For 10 crystals of space group P4/nmm that contain oxygen, the table gives the band gaps as calculated with HSE06 in VASP 6.6.1. The geometries come from an earlier relaxation with r2SCAN. Only the mean atomic mass comes from the formula. It is not an outcome of the calculations.

```
crystal     band gap (eV)  mean atomic mass (u)
HfWO4                0.00                  71.1
MoO3                 0.79                  36.0
WMoO6                0.81                  47.0
CuBiSeO              1.07                  91.9
WO3                  1.53                  58.0
ZrSO                 1.68                  46.4
LaTiAlPbO6           2.77                  51.7
KLaGeO4              3.19                  44.9
KLaTiO4              4.09                  41.4
KLaHfO4              5.07                  60.1
```

The table shows no clear relation between mean atomic mass and band gap. No crystal here exceeds KLaHfO4 in band gap, and none falls below HfWO4.